Using LDA (VWN) in FLEUR, we calculated the minimum direct gaps of 6 crystals of two elements, and the results are collected in the table below. Each structure had first been relaxed with PBE, a separate method from that used for the calculations themselves. The figure for mean atomic mass is no product of the calculations: the formula fixes it.

| crystal | structure | mean atomic mass (u) | minimum direct gap (eV) |
|---|---|---|---|
| BN | wurtzite | 12 | 8.11 |
| CuP2 | P2_1/c | 42 | 0.82 |
| SnO2 | Pbcn | 50 | 0.87 |
| CdSe | wurtzite | 96 | 0.26 |
| GeTe | rock salt | 100 | 0.40 |
| PbS | rock salt | 120 | 0.36 |

The minimum direct gap and the mean atomic mass pull in opposite directions for most of these crystals, a larger minimum direct gap generally coming with a lower mean atomic mass. One pair that breaks the pattern is SnO2 and CuP2. Although SnO2 has a larger minimum direct gap (0.87 eV, compared with 0.82 eV for CuP2), its mean atomic mass is higher (50 u, compared with 42 u). BN has the largest minimum direct gap in the table, 8.11 eV, and CdSe the smallest minimum direct gap, 0.26 eV.